Selected crystals of space group P3m1: calculated elastic constant C44, band gap, mean nearest-neighbour distance and elastic constant C12

The 6 crystals of space group P3m1 below are listed with their elastic constant C44, band gap, mean nearest-neighbour distance and elastic constant C12, computed by rev-vdW-DF2 in VASP.

\begin{tabular}{lrrrr}
\hline
crystal & C44 (GPa) & band gap (eV) & mean nearest-neighbour distance (Å) & C12 (GPa) \\
\hline
NbWSe2S2 & 13 & 0.000 & 2.49 & 50.8 \\
GeSeS & 10 & 0.000 & 2.49 & 44.0 \\
CdPb2I6 & 6 & 1.867 & 3.17 & 12.8 \\
SnIBr & 7 & 1.838 & 3.08 & 10.0 \\
AlSiPS & 9 & 0.911 & 2.30 & 30.0 \\
PtTeO & 12 & 0.000 & 2.43 & 95.6 \\
\hline
\end{tabular}

Crystals with a higher elastic constant C44 tend to have a smaller band gap. Averaged over the 3 crystals that contain sulfur, the band gap is 0.304 eV. The average over the others is 1.235 eV.